### Results table: work function, density of states near the Fermi level and mean nearest-neighbour distance of films with (0001) faces

For 10 films with (0001) faces, the work function, density of states near the Fermi level and mean nearest-neighbour distance were calculated in Quantum ESPRESSO at the PBEsol level and are listed below.

\begin{tabular}{lrrrrr}
\hline
crystal & crystal structure & film & work function (eV) & DOS within 0.2 eV of the Fermi level (states/eV per atom) & mean nearest-neighbour distance (Å) \\
\hline
Rh3Ru2(0001) & – & 11 Å, Ru at the surface & 5.4 & 1.5 & 2.6113 \\
Ru(0001) & – & 13 Å, Ru at the surface & 5.1 & 1.0 & 2.5822 \\
Co(0001) & hcp & 17.8 Å & 5.1 & 0.8 & 2.4148 \\
TiNb(0001) & – & 9 Å, Nb at the surface & 4.9 & 1.8 & 2.8774 \\
Ag(0001) & P6\_3/mmc & 4.7 Å & 4.5 & 0.3 & 2.8734 \\
Nb3Te4(0001) & P6\_3/m & 5.4 Å & 4.5 & 0.6 & 2.7188 \\
TaGe2(0001) & P6\_222 & 13.5 Å & 4.4 & 0.6 & 2.6077 \\
Ge(0001) & P6\_3/mmc & 5.0 Å & 4.2 & 0.3 & 2.8146 \\
In(0001) & – & 8 Å, In at the surface & 4.0 & 0.5 & 3.2701 \\
Li(0001) & hcp & 5.0 Å & 3.4 & 0.5 & 2.9148 \\
\hline
\end{tabular}

Crystals with a larger work function mostly have a higher density of states near the Fermi level as well, though not in every case. Compare Ag(0001) with In(0001). The work function of Ag(0001) is larger (4.5 eV against 4.0 eV), yet its density of states near the Fermi level (0.3 states/eV per atom) is lower than that of In(0001) (0.5 states/eV per atom).